# Films that contain tellurium: ionisation energy, electron affinity and minimum direct gap

We calculated the ionisation energy, electron affinity and minimum direct gap of 10 films that contain tellurium with rSCAN. The calculations used VASP 6.6.1. The table gives the results. The crystal structures were relaxed with PBE beforehand.

| crystal | crystal structure | film | ionisation energy (eV) | electron affinity (eV) | minimum direct gap (eV) |
|---|---|---|---|---|---|
| MgTe(110) | zinc blende | 16.1 Å | 6.16 | 3.23 | 2.96 |
| MgHg2Te2Se(100) | I-4m2 | 4.6 Å | 5.70 | 4.25 | 1.46 |
| HgCdTe2(11-20) | R3m | 9.4 Å | 5.42 | 4.25 | 1.17 |
| RuTeSe(100) | Pmn2_1 | 9.9 Å | 5.11 | 4.93 | 0.25 |
| Sb2Te2Se(010) | Pm | 14.7 Å | 5.09 | 4.61 | 0.55 |
| Ge2SnTe2Se(11-20) | P3m1 | 8.5 Å | 4.99 | 4.12 | 0.99 |
| GeSnTeS(010) | Cm | 8.4 Å | 4.97 | 3.98 | 1.17 |
| KInTe2(101) | I4/mcm | 5.7 Å | 4.73 | 2.64 | 2.16 |
| TlMo3Te3(0001) | P6_3/m | 9.2 Å | 4.63 | 4.44 | 0.19 |
| Ba2Te3(110) | I4_1md | 7.0 Å | 4.36 | 3.45 | 0.92 |

- For minimum direct gap, MgTe(110) stands at the top with 2.96 eV. TlMo3Te3(0001) stands at the bottom with 0.19 eV.
- Crystals with a larger minimum direct gap tend to have a smaller electron affinity.
- MgHg2Te2Se(100) and Ba2Te3(110) go against this trend. The minimum direct gap of MgHg2Te2Se(100) is larger (1.46 eV against 0.92 eV). Yet its electron affinity is larger: 4.25 eV against 3.45 eV.